### Worked example: formation energy and band gap of crystals of space group P4mm that contain oxygen

The following table contains calculated values of formation energy and band gap for 8 crystals of space group P4mm that contain oxygen. The calculations were carried out in GPAW with PBE.

```
crystal,formation energy (eV/atom),band gap (eV)
FeIrBi2O6,-0.854,0.000
TiNbPb2O6,-2.134,0.000
TiNbMo2O10,-2.336,0.000
Ta3NbO10,-2.668,1.304
SrTiO3,-3.121,1.877
Sr2HfTiO6,-3.187,1.848
SrZrO3,-3.265,3.377
SrHfO3,-3.291,3.730
```

A single element is replaced by the next one down its group in the series SrTiO3 1.877 eV, SrZrO3 3.377 eV, SrHfO3 3.730 eV. At each step, the band gap rises. In general, the band gap tends to be smaller where the formation energy is higher. This is a tendency, not a strict rule. The trend does not hold everywhere. Compared with Sr2HfTiO6, SrTiO3 has a higher formation energy (-3.121 eV/atom against -3.187 eV/atom), but its band gap is larger (1.877 eV against 1.848 eV).

The band gaps obtained here with PBE are expected to be smaller than measured ones, as is usually the case.